**Calculated ionisation energy and electron affinity of sheets that contain selenium**

Using CP2K at the PBEsol level, we calculated the ionisation energy and electron affinity of 6 sheets that contain selenium. The results are tabulated below. Structural relaxation was carried out separately, using PBE+D3(BJ), before the properties were calculated.

| crystal | form | ionisation energy (eV) | electron affinity (eV) |
|---|---|---|---|
| HfSeS | 2 layers | 5.9 | 5.24 |
| ZrHfSe4 | 2 layers | 5.5 | 5.21 |
| ZrPtTe2Se2 | single layer | 4.6 | 4.37 |
| PtSe2 | single layer | 5.6 | 4.29 |
| WMoSe4 | 2 layers | 5.0 | 3.88 |
| WSeS | 2 layers | 4.4 | 3.38 |

Of the crystals listed, HfSeS has the highest ionisation energy (5.9 eV) and WSeS the lowest (4.4 eV). Crystals with a larger electron affinity generally have a higher ionisation energy as well, although the trend is not without exceptions. ZrHfSe4 and PtSe2 go against this tendency. ZrHfSe4 has the larger electron affinity (5.21 eV against 4.29 eV), yet its ionisation energy is lower (5.5 eV against 5.6 eV).